## Calculated maximum atomic spin moment and substitution energy of point defects in crystals that contain iron

For 13 point defects in crystals that contain iron, the table reports maximum atomic spin moment and substitution energy as obtained from calculations with PBEsol. These calculations were carried out in GPAW.

| crystal | crystal structure | defect | max. spin moment of an atom (μB) | substitution energy (eV) |
|---|---|---|---|---|
| Fe3Pt | Cu3Au type | Cu-doped, cell of 32 atoms | 2.56 | 0.78 |
| FeCo2Ni | P4/mmm | Ga-doped, cell of 32 atoms | 2.57 | -0.50 |
| MnAlFe2 | Immm | Ga-doped, +0.75% biaxial strain in the (100) plane, cell of 32 atoms | 2.15 | 0.39 |
| AlFe3 | Fm-3m | In-doped, cell of 32 atoms | 2.38 | 1.61 |
| KFe2As2 | I4/mmm | Pt-doped, cell of 25 atoms | 1.63 | -0.61 |
| FeCo | CsCl type | Al-doped, cell of 32 atoms | 2.73 | -1.17 |
| InFe3O6 | R3 | Mg-doped, cell of 40 atoms | 3.67 | -2.11 |
| TaFeB | P-62m | P-doped, cell of 27 atoms | 0.00 | -0.48 |
| ZrFe2 | I4_1/amd | Ti-doped, −1.5% biaxial strain in the (001) plane, cell of 24 atoms | 1.71 | -0.02 |
| AlFeCo2 | Heusler | Ga-doped, cell of 32 atoms | 2.70 | -0.28 |
| FeAl2O4 | spinel | Au-doped, cell of 28 atoms | 3.58 | 2.54 |
| Fe2S3O12 | R-3 | Co-doped, cell of 34 atoms | 4.02 | 1.55 |
| ScFe2 | cubic Laves | Mg-doped, cell of 24 atoms | 1.59 | 1.13 |

At 2.54 eV, the substitution energy of Au-doped FeAl2O4 is the highest in the set. At -2.11 eV, that of Mg-doped InFe3O6 is the lowest. The maximum atomic spin moment varies without a clear dependence on the substitution energy. The 4 crystals that contain aluminium have a mean substitution energy of 1.06 eV. The remaining crystals average -0.16 eV.

The defect energies assume exchange of atoms with the pure elements. The defects themselves are neutral.